Crystals that contain platinum and their computed densities of states near the Fermi level

Using FLEUR with PBE, the densities of states near the Fermi level were calculated for 12 crystals that contain platinum, and the table below presents them side by side. The structures used here were not relaxed with the same method but had been relaxed beforehand with r2SCAN. The mean atomic mass requires no calculation of the crystal at all, since it follows from the formula.

```
crystal             DOS within 0.2 eV of the Fermi level (states/eV per atom)  mean atomic mass (u)
Pt3WSi4 (Pm)                                                             0.42                110.18
Pd3Pt2RuSi3 (Pm)                                                         0.41                 99.42
BaPt5 (P6/mmm)                                                           0.63                185.46
Tl4Pt (Im-3m)                                                            0.66                202.52
PtBi2 (P31m)                                                             0.40                204.35
LiPt7 (Fm-3m)                                                            1.10                171.56
PdPtSiGe (P2_1/m)                                                        0.28                100.55
PtSb (NiAs type)                                                         0.48                158.42
NbPt2Mo5 (P-4m2)                                                         1.11                120.35
PdPtSi2 (Pmn2_1)                                                         0.27                 89.42
Mg3PtTe2Se2 (Pmmm)                                                       0.34                 85.14
Al2Cu5Pt (R-3m)                                                          0.26                 70.85
```

- A general trend links the two properties, in that a higher density of states near the Fermi level usually comes with a higher mean atomic mass.
- NbPt2Mo5 and PtBi2 run against this tendency. NbPt2Mo5 has the higher density of states near the Fermi level (1.11 states/eV per atom against 0.40 states/eV per atom), while its mean atomic mass of 120.35 u is lower than the 204.35 u of PtBi2.
- NbPt2Mo5 stands out with a density of states near the Fermi level of 1.11 states/eV per atom, the highest in the table, while the density of states near the Fermi level of Al2Cu5Pt, at 0.26 states/eV per atom, is the lowest.
- If we separate out the 3 crystals that contain palladium, their mean density of states near the Fermi level is 0.32 states/eV per atom, while the others average 0.60 states/eV per atom.